# Density, net spin moment per atom and volume per atom across crystals of space group R-3m, as calculated

The table below lists the density, net spin moment per atom and volume per atom of 10 crystals of space group R-3m, all calculated with PBE in GPAW.

```
crystal,density (g/cm³),net moment per atom (μB),volume per atom (Å³)
Zr2TiAl,5.4,0.00,19.860
Ba3Cr2O8,5.1,0.15,16.221
Y4MgScFe2,4.7,0.31,23.729
Sc3InFe2S8,3.5,0.57,20.935
CrCuSe2,6.4,0.76,17.864
MgCr4Te8,5.9,0.83,27.083
FeRu,10.2,0.97,12.772
Mn2GaAg4Pb,9.2,1.04,18.370
FeCo,8.3,2.08,11.497
MnPd,8.8,2.10,15.216
```

A larger net spin moment per atom generally goes with a higher density here, although individual crystals may not follow it. One pair that goes against it is Sc3InFe2S8 and Zr2TiAl. Although Sc3InFe2S8 has the larger net spin moment per atom, 0.57 μB compared with 0.00 μB, its density of 3.5 g/cm³ is lower than the 5.4 g/cm³ of Zr2TiAl.

These results say nothing about whether each crystal can be made. Some of them have so far existed only on paper.